### Survey of volume per atom and density across crystals of space group Pm-3n

For 7 crystals of space group Pm-3n, the volume per atom and density were calculated with PET-OMat-S using UPET, and the results are collected in the table below. The mean atomic mass listed here requires no calculation beyond averaging the atomic masses in the formula.

\begin{tabular}{lrrr}
\hline
crystal & volume per atom (Å³) & mean atomic mass (u) & density (g/cm³) \\
\hline
Ta3Ge & 17.4 & 153.87 & 14.69 \\
Nb3Os & 17.4 & 117.24 & 11.20 \\
Cr3Pb & 14.1 & 90.80 & 10.70 \\
Nb3Ge & 17.3 & 87.84 & 8.44 \\
V3Pt & 13.9 & 86.98 & 10.38 \\
V3Ir & 13.7 & 86.26 & 10.46 \\
V3Ge & 13.5 & 56.36 & 6.93 \\
\hline
\end{tabular}

As a rule, though not without exceptions, the crystals with a larger volume per atom are also those with a higher mean atomic mass. Nb3Ge and Cr3Pb illustrate an exception: the volume per atom of Nb3Ge (17.3 Å³) is larger than that of Cr3Pb (14.1 Å³), but the mean atomic mass of Nb3Ge (87.84 u) is lower than that of Cr3Pb (90.80 u).